Calculated mean nearest-neighbour distance and minimum direct gap for crystals of space group R-3m

Logged here are 12 crystals of space group R-3m with their mean nearest-neighbour distance and minimum direct gap, computed at the PBE+D3 level using VASP. The column of mean atomic mass comes from the chemical formula, not from the calculations.

```
crystal  mean nearest-neighbour distance (Å)  mean atomic mass (u)  minimum direct gap (eV)
Bi2Te3                                  3.12                   160                      0.2
LiSbTe2                                 3.01                    96                      0.7
AgBiSe2                                 2.88                   119                      0.9
NaInSe2                                 2.84                    74                      1.3
LiSbSe2                                 2.81                    72                      0.6
CdBr2                                   2.81                    91                      2.9
AgBiS2                                  2.78                    95                      1.2
As2Se3                                  2.67                    77                      0.3
CdCl2                                   2.66                    61                      3.6
GaInN2                                  2.20                    53                      0.6
ZnSiN2                                  1.99                    30                      2.8
B                                       1.72                    11                      1.8
```

On the whole, crystals with a larger mean nearest-neighbour distance also have a higher mean atomic mass. The tendency is not without exceptions. Compare NaInSe2 and AgBiS2. Although NaInSe2 has the larger mean nearest-neighbour distance (2.84 Å, with 2.78 Å for AgBiS2), its mean atomic mass is lower, at 74 u against 95 u.

LiSbSe2 and As2Se3 are a further exception: LiSbSe2 has the larger mean nearest-neighbour distance (2.81 Å against 2.67 Å), yet its mean atomic mass is lower, at 72 u against 77 u. Of the crystals listed, Bi2Te3 has the largest mean nearest-neighbour distance, at 3.12 Å, whilst B has the smallest, at 1.72 Å.